The table lists 9 films that contain chromium. For each, the net spin moment per atom, density of states near the Fermi level and surface energy come from PBEsol calculations run in GPAW 26.7.0.

| crystal | crystal structure | film | net moment per atom (μB) | DOS within 0.2 eV of the Fermi level (states/eV per atom) | surface energy (J/m²) |
|---|---|---|---|---|---|
| CrFeB2(010) | Pmc2_1 | 8.1 Å | 0.627 | 0.7 | 3.7 |
| TaCrC2(10-10) | R-3m | 3.6 Å | 0.287 | 0.6 | 2.7 |
| CrPdSb2(10-10) | P-3m1 | 10.6 Å | 0.737 | 0.6 | 0.9 |
| Cr2SbAs(100) | Pmn2_1 | 3.6 Å | 1.336 | 0.5 | 0.9 |
| TiCrN2(110) | P4/mmm | 4.2 Å | 0.503 | 0.5 | 1.3 |
| CrSb2(001) | Pnnm | 4.7 Å | 1.133 | 0.5 | 0.9 |
| Cr3Se4(001) | C2/m | 16.8 Å | 1.371 | 0.4 | 1.2 |
| CrPbO4(010) | Cmmm | 6.7 Å | 0.315 | 0.4 | 0.5 |
| CrCdTe2(010) | R3m | 8.9 Å | 0.963 | 0.3 | 0.2 |

As a tendency, a higher surface energy goes with a higher density of states near the Fermi level. TiCrN2(110) and CrPdSb2(10-10) go against this. The surface energy of TiCrN2(110) is higher (1.3 J/m² against 0.9 J/m²), but its density of states near the Fermi level is lower (0.5 states/eV per atom against 0.6 states/eV per atom). CrFeB2(010) has the highest surface energy in the table (3.7 J/m²). The lowest surface energy belongs to CrCdTe2(010) (0.2 J/m²).